# Calculated density of states near the Fermi level and degree of spin polarisation near the Fermi level of crystals of space group P4/mmm

The following table gives calculated values for 8 crystals of space group P4/mmm. The density of states near the Fermi level and degree of spin polarisation near the Fermi level were computed with revPBE, and all runs were performed with SIESTA. Before the present calculations, PBEsol had been used to relax the crystal structures.

```
crystal    DOS within 0.2 eV of the Fermi level (states/eV per atom)  degree of spin polarisation (%)
Ba2TaFeO6                                                      0.229                             52.4
VCo4Ru5                                                        1.300                             29.9
VCo4Ni5                                                        1.328                             71.2
Fe3Pt                                                          0.815                             67.4
La2TiFeO6                                                      0.393                             57.6
Al5CoW2                                                        0.404                             59.4
HfRuSn2O6                                                      0.356                              1.5
La2AlNiO6                                                      0.102                              1.9
```

In general, the higher the density of states near the Fermi level, the higher the degree of spin polarisation near the Fermi level, with some exceptions. VCo4Ru5 and La2TiFeO6 form an exception: the higher density of states near the Fermi level belongs to VCo4Ru5 (1.300 states/eV per atom, compared with 0.393 states/eV per atom), whereas its degree of spin polarisation near the Fermi level (29.9 %) is lower than that of La2TiFeO6 (57.6 %). The highest density of states near the Fermi level in the table belongs to VCo4Ni5 (1.328 states/eV per atom), the lowest to La2AlNiO6 (0.102 states/eV per atom).